Listed below are the densities of states near the Fermi level of 14 crystals that contain titanium, as calculated in FLEUR with PBEsol. The crystal structures used in these calculations had previously been relaxed with r2SCAN. Unlike the other columns, the mean atomic mass is not calculated but is determined by the formula alone.

```
crystal            DOS within 0.2 eV of the Fermi level (states/eV per atom)  mean atomic mass (u)
Ti2Sn (P6_3/mmc)                                                       0.638                  71.5
Ti3AsO2 (P-3m1)                                                        0.813                  41.8
TiPd2 (Immm)                                                           0.554                  86.9
ZrTiN2 (P-6m2)                                                         0.287                  41.8
ZrTiSi2Ge2 (C2)                                                        0.362                  56.8
Ti2NbVSi4 (Pmmm)                                                       0.558                  44.0
Ti4NbN5 (C2/m)                                                         0.424                  35.4
TiVSi2Ge2 (C2)                                                         0.367                  50.0
TiTaMo4 (Cmmm)                                                         0.580                 102.1
HfTiN2 (P-6m2)                                                         0.281                  63.6
ZrTi3N4 (C2/m)                                                         0.417                  36.4
TiTaSi2Ge2 (F222)                                                      0.291                  71.7
ZrTiWSi6 (P2)                                                          0.255                  54.6
TiNb2CN2 (Amm2)                                                        0.706                  45.6
```

Among these crystals, the density of states near the Fermi level is highest for Ti3AsO2 (0.813 states/eV per atom) and lowest for ZrTiWSi6 (0.255 states/eV per atom). There is no evident relation in this table between the density of states near the Fermi level of a crystal and its mean atomic mass. In density of states near the Fermi level, ZrTiN2 and TiTaSi2Ge2 are almost equal, at 0.287 states/eV per atom and 0.291 states/eV per atom. In mean atomic mass, by contrast, they differ distinctly, at 41.8 u and 71.7 u.